Formation energy, volume per atom and band gap for a set of crystals of space group C2

For 19 crystals of space group C2, we calculated the formation energy, volume per atom and band gap with LDA, using CP2K. The results are collected in the table.

```json
[
  {"crystal": "Al3Hg5", "formation energy (eV/atom)": 0.070, "volume per atom (Å³)": 20.82, "band gap (eV)": 0.000},
  {"crystal": "Ga2In4Sb3As3", "formation energy (eV/atom)": -0.167, "volume per atom (Å³)": 28.54, "band gap (eV)": 0.000},
  {"crystal": "AlGa2SbAs2", "formation energy (eV/atom)": -0.297, "volume per atom (Å³)": 24.04, "band gap (eV)": 0.561},
  {"crystal": "Sn4Pb6Te6Se3S", "formation energy (eV/atom)": -0.366, "volume per atom (Å³)": 29.19, "band gap (eV)": 0.000},
  {"crystal": "GaAg2BSe2S2", "formation energy (eV/atom)": -0.369, "volume per atom (Å³)": 19.30, "band gap (eV)": 1.097},
  {"crystal": "SnPbSeS", "formation energy (eV/atom)": -0.490, "volume per atom (Å³)": 25.32, "band gap (eV)": 0.000},
  {"crystal": "ZrTiSi3Ge", "formation energy (eV/atom)": -0.561, "volume per atom (Å³)": 15.17, "band gap (eV)": 0.000},
  {"crystal": "Cd2SeS", "formation energy (eV/atom)": -0.596, "volume per atom (Å³)": 25.91, "band gap (eV)": 0.585},
  {"crystal": "Si3Ge2SnN8", "formation energy (eV/atom)": -0.799, "volume per atom (Å³)": 10.69, "band gap (eV)": 2.811},
  {"crystal": "Ca3Mg3N4", "formation energy (eV/atom)": -0.903, "volume per atom (Å³)": 14.72, "band gap (eV)": 0.803},
  {"crystal": "MgZn3Se2S2", "formation energy (eV/atom)": -0.919, "volume per atom (Å³)": 21.13, "band gap (eV)": 1.793},
  {"crystal": "YAl2Ga2InN6", "formation energy (eV/atom)": -1.102, "volume per atom (Å³)": 12.37, "band gap (eV)": 1.574},
  {"crystal": "Mg3ZnSe2S2", "formation energy (eV/atom)": -1.162, "volume per atom (Å³)": 23.08, "band gap (eV)": 2.316},
  {"crystal": "SnC3O8", "formation energy (eV/atom)": -1.267, "volume per atom (Å³)": 9.09, "band gap (eV)": 3.148},
  {"crystal": "Al4N3F3", "formation energy (eV/atom)": -2.266, "volume per atom (Å³)": 9.43, "band gap (eV)": 3.155},
  {"crystal": "ScInGe2O7", "formation energy (eV/atom)": -2.388, "volume per atom (Å³)": 12.28, "band gap (eV)": 3.015},
  {"crystal": "Al2BBiO6", "formation energy (eV/atom)": -2.543, "volume per atom (Å³)": 11.63, "band gap (eV)": 3.331},
  {"crystal": "Sc4N3F3", "formation energy (eV/atom)": -2.831, "volume per atom (Å³)": 12.22, "band gap (eV)": 1.761},
  {"crystal": "ScInSi2O7", "formation energy (eV/atom)": -3.004, "volume per atom (Å³)": 11.46, "band gap (eV)": 3.590}
]
```

- The highest formation energy in the table belongs to Al3Hg5 and the lowest formation energy to ScInSi2O7.
- The formation energy and the band gap tend to move in opposite directions in this table, although not every pair of crystals follows the pattern.
- Not every pair fits. Take SnC3O8 (formation energy -1.267 eV/atom, band gap 3.148 eV) and Sc4N3F3 (formation energy -2.831 eV/atom, band gap 1.761 eV): SnC3O8 has the higher formation energy, yet its band gap is larger.
- If you split the table into the 3 crystals that contain scandium and the rest, the mean formation energy is -2.741 eV/atom for the first group and -0.859 eV/atom for the second.